We calculated degree of spin polarisation near the Fermi level, maximum atomic spin moment and density of states near the Fermi level for 11 crystals of space group Cmmm that contain platinum. The method was PBEsol, and the program was FLEUR.

\begin{tabular}{lrrr}
\hline
crystal & degree of spin polarisation (\%) & max. spin moment of an atom (μB) & DOS within 0.2 eV of the Fermi level (states/eV per atom) \\
\hline
Mn2NiPt & 28.2 & 3.6 & 0.622 \\
Mn3Ni2Pt & 31.1 & 3.5 & 0.651 \\
Mn3Zn4Pt & 47.2 & 3.1 & 0.652 \\
FeNi2Pt & 60.4 & 2.9 & 1.054 \\
Fe2PdPt & 44.1 & 2.9 & 0.640 \\
Fe3Ni2Pt & 37.6 & 2.7 & 0.621 \\
Fe2CoPt & 50.4 & 2.7 & 0.916 \\
Fe4Co5Pt & 62.8 & 2.6 & 0.946 \\
CoNiPt2 & 58.9 & 1.9 & 1.241 \\
CoNi2Pt & 68.7 & 1.9 & 1.369 \\
Co2NiPt & 67.2 & 1.7 & 1.095 \\
\hline
\end{tabular}

As a tendency, a larger maximum atomic spin moment goes with a lower degree of spin polarisation near the Fermi level. One exception involves Mn3Zn4Pt and Fe3Ni2Pt. Of the two, Mn3Zn4Pt has the larger maximum atomic spin moment, 3.1 μB to 2.7 μB. Its degree of spin polarisation near the Fermi level, at 47.2 %, is higher than the 37.6 % of Fe3Ni2Pt. For the maximum atomic spin moment, Co2NiPt marks the low end of the table and Mn2NiPt the high end. The 3 crystals that contain manganese have a mean maximum atomic spin moment of 3.4 μB. The others average 2.4 μB.